## Crystals of space group Pmm2 that contain oxygen compared by band gaps

With LDA in SIESTA 5.4.2, we calculate the band gaps of 9 crystals of space group Pmm2 that contain oxygen and list them below. The calculations start from crystal structures that PBE+D3(BJ) has already relaxed. The mean atomic mass does not come from the calculations. It follows from the formula.

```
crystal    band gap (eV)  mean atomic mass (u)
ZrTaGe2O8          0.000                  45.5
HfTi2GeO8          2.104                  39.6
ZrSiGe2O8          2.244                  32.7
ZrGe2SnO8          0.678                  40.3
ZrHfSi2O8          2.683                  37.8
CdSn5O6            0.000                  66.8
ZrNbGe2O8          0.000                  38.1
ZrHfTi2O8          2.187                  41.1
ZrHfNb2O8          0.000                  48.6
```

On the whole, the crystals with the larger band gap have the lower mean atomic mass. The tendency fails for ZrHfTi2O8 against ZrNbGe2O8: the band gap of ZrHfTi2O8 is larger (2.187 eV versus 0.000 eV), and still its mean atomic mass is higher (41.1 u versus 38.1 u). The 4 crystals that contain hafnium have a mean band gap of 1.744 eV, while the others average 0.584 eV.